The following 9 crystals of space group P3m1 were calculated with Stillinger-Weber in LAMMPS, and the table reports their elastic constant C33, volume per atom and elastic constant C11.

```
crystal       C33 (GPa)  volume per atom (Å³)  C11 (GPa)
ZnHg2Te3          67.97                 31.77       73.8
Zn3CdTe4          76.69                 29.69       83.6
Cd6TeSe5          95.89                 28.66       88.4
Zn5HgTe5Se        89.75                 28.15       77.3
Cd2HgSe3          94.28                 27.84       91.4
Zn2Hg2Te2SeS      96.88                 27.39       85.6
Cd6TeSeS4        108.82                 26.66      103.5
Zn3CdSe4          97.42                 23.92      112.6
Zn3CdS4          129.12                 20.96      128.5
```

There is a general tendency for the volume per atom to decrease as the elastic constant C33 increases, with some departures from it. The trend does not hold for Cd6TeSe5 and Zn5HgTe5Se. Although the elastic constant C33 of Cd6TeSe5 is higher (95.89 GPa compared with 89.75 GPa), its volume per atom of 28.66 Å³ is larger than the 28.15 Å³ of Zn5HgTe5Se.

Splitting the table by whether the crystals contain tellurium gives mean volumes per atom of 28.72 Å³ for those 6 and 24.24 Å³ for the rest. Going down the group, the volume per atom grows with every step (Zn3CdS4 20.96 Å³, Zn3CdSe4 23.92 Å³, Zn3CdTe4 29.69 Å³). Among the crystals listed, ZnHg2Te3 has the largest volume per atom, at 31.77 Å³, while Zn3CdS4 has the smallest, at 20.96 Å³.